# Poisson's ratio, Debye temperature, estimated Vickers hardness and mean nearest-neighbour distance of crystals that contain aluminium

Listed here are 8 crystals that contain aluminium, each with its Poisson's ratio, Debye temperature, estimated Vickers hardness and mean nearest-neighbour distance as calculated in MACE at the MACE-MPA-0 level.

| crystal | Poisson's ratio | elastic Debye temperature (K) | estimated Vickers hardness (GPa) | mean nearest-neighbour distance (Å) |
|---|---|---|---|---|
| AlGa3In2Sb6 (P31m) | 0.29 | 220 | 3.5 | 2.707 |
| AlGa3Sb3As (R3m) | 0.28 | 248 | 3.9 | 2.606 |
| Al2Ga5InAs8 (Cm) | 0.30 | 291 | 4.6 | 2.488 |
| Al8Sb4As3P (C2) | 0.29 | 316 | 4.6 | 2.500 |
| Al4Ga3As7 (R3m) | 0.30 | 331 | 5.2 | 2.477 |
| Al8Sb3As3P2 (P3m1) | 0.31 | 334 | 4.7 | 2.490 |
| AlGa3P2N2 (Pm) | 0.28 | 424 | 6.7 | 2.083 |
| AlGa2N3 (Cmc2_1) | 0.24 | 662 | 15.6 | 1.923 |

There is a general tendency for the Debye temperature to be higher in crystals whose estimated Vickers hardness is higher, with some exceptions. The tendency does not hold for Al4Ga3As7 and Al8Sb3As3P2. Although the estimated Vickers hardness of Al4Ga3As7 is higher (5.2 GPa against 4.7 GPa), its Debye temperature is lower than that of Al8Sb3As3P2 (331 K against 334 K).

AlGa2N3 shows the highest estimated Vickers hardness in this set, 15.6 GPa, and AlGa3In2Sb6 the lowest, 3.5 GPa. Taken as a group, the 5 crystals that contain arsenic have a mean estimated Vickers hardness of 4.6 GPa, the others one of 8.6 GPa.